Below are 14 crystals of space group I-42m that contain tellurium with their density and volume per atom. The values come from PBEsol calculations in VASP. The mean atomic mass needs no calculation beyond the formula itself.

| crystal | density (g/cm³) | mean atomic mass (u) | volume per atom (Å³) |
|---|---|---|---|
| NbCu3Te4 | 6.3 | 99 | 26.2 |
| Ga4GeSb2Te | 5.5 | 90 | 27.4 |
| Al4GeSb2Te | 4.1 | 69 | 28.0 |
| MnCu2SnTe4 | 6.0 | 101 | 28.2 |
| ZnCu2PbTe4 | 6.6 | 114 | 28.8 |
| CdCu2SnTe4 | 6.1 | 109 | 29.5 |
| Cu2HgSnTe4 | 6.7 | 120 | 29.5 |
| Na2CdSnTe4 | 5.5 | 98 | 29.9 |
| Mg2GaAgTe4 | 4.8 | 92 | 31.6 |
| AlCd2AuTe4 | 6.3 | 120 | 31.8 |
| GaAgHg2Te4 | 7.0 | 136 | 32.2 |
| NaNbAg2Te4 | 5.3 | 105 | 33.0 |
| In4GeSb2Te | 5.6 | 113 | 33.5 |
| KAg2SbTe4 | 5.2 | 111 | 35.1 |

There is a general tendency for the mean atomic mass to increase with the density. Compare NbCu3Te4 with KAg2SbTe4: the density is 6.3 g/cm³ and 5.2 g/cm³ respectively, so NbCu3Te4 has the higher density, yet its mean atomic mass is lower (99 u against 111 u). KAg2SbTe4 has heavier atoms than NbCu3Te4, yet it is less dense. The reason is the volume per atom, which is 35.1 Å³ for KAg2SbTe4 and only 26.2 Å³ for NbCu3Te4. The density increases steadily down the group in Al4GeSb2Te 4.1 g/cm³, Ga4GeSb2Te 5.5 g/cm³, In4GeSb2Te 5.6 g/cm³.